Crystals of space group C2/m that contain tellurium: degree of spin polarisation near the Fermi level and density of states near the Fermi level

Each row gives the calculated degree of spin polarisation near the Fermi level and density of states near the Fermi level of one of 8 crystals of space group C2/m that contain tellurium (PBEsol, VASP 6.6.1).

```
crystal,degree of spin polarisation (%),DOS within 0.2 eV of the Fermi level (states/eV per atom)
LiFeAgTe2,68,0.92
VPt2Te2Se4,62,0.56
MnCr2Te4,51,0.52
V2TeSe,50,1.06
VBiTe4,42,0.83
Cr3Te4,35,0.43
VCr2Te4,29,0.60
Fe3Te4,12,0.81
```

At the extremes of degree of spin polarisation near the Fermi level stand LiFeAgTe2 with 68 % and Fe3Te4 with 12 %. In this table, density of states near the Fermi level and degree of spin polarisation near the Fermi level show no clear relation.